### Films with (010) faces: electron affinity and ionisation energy

We report here the electron affinity and ionisation energy of 12 films with (010) faces. Each value comes from a PBEsol calculation run in SIESTA. These calculations start from structures that had previously been relaxed with r2SCAN.

```
crystal         crystal structure    film  electron affinity (eV)  ionisation energy (eV)
BaNiF4(010)                Cmc2_1   7.2 Å                     5.1                     5.7
HfMoO5(010)                    Cm   7.7 Å                     4.7                     6.8
Nb2O5(010)                   Pmmn  19.3 Å                     4.6                     5.7
ScInN2(010)                Pmc2_1  12.2 Å                     3.9                     5.2
Lu2Se3(010)                  Immm   8.3 Å                     3.9                     5.3
ZnHg2Te3(010)                Imm2   6.7 Å                     3.6                     5.0
HfO2(010)                  Pca2_1   5.0 Å                     3.6                     7.1
AlGa2As3(010)              Cmc2_1   3.5 Å                     3.2                     5.4
Sr2PdO3(010)                 Immm   7.9 Å                     3.0                     3.0
Na2HfZnO4(010)               C2/m   6.3 Å                     2.4                     4.9
SrSnS2(010)                P2_1/c   5.8 Å                     2.1                     3.8
BaSnS2(010)                P2_1/c  18.1 Å                     1.8                     3.6
```

There is a general tendency for the ionisation energy to be higher in crystals whose electron affinity is larger. An exception is found in BaNiF4(010) and HfO2(010). The electron affinity is 5.1 eV for BaNiF4(010) and 3.6 eV for HfO2(010), so BaNiF4(010) has the larger electron affinity, while its ionisation energy, 5.7 eV, is lower than that of HfO2(010), 7.1 eV.